The table lists the effective electron mass, volume per atom and density of 7 crystals that contain tin, calculated with PBE in GPAW 26.7.0.

```
crystal	structure	electron mass (mₑ)	volume per atom (Å³)	density (g/cm³)
SiGe2SnS8	C2	0.50	25.74	2.9
Mg4SiSnO8	C2/m	0.33	10.95	4.0
HfSnS4	Imma	0.18	24.10	4.9
KScHfSnO6	Pm	0.45	14.20	5.6
Sr2TiSnO6	P4/mmm	0.40	13.02	5.6
Hf3SnC4	P-43m	0.33	16.27	9.0
Zr2NiPtSn2	R3m	0.84	20.64	9.0
```

Here the effective electron mass does not follow the density in any clear pattern. Calculations of this kind do not show whether all of these crystals can be made, and some exist only on paper.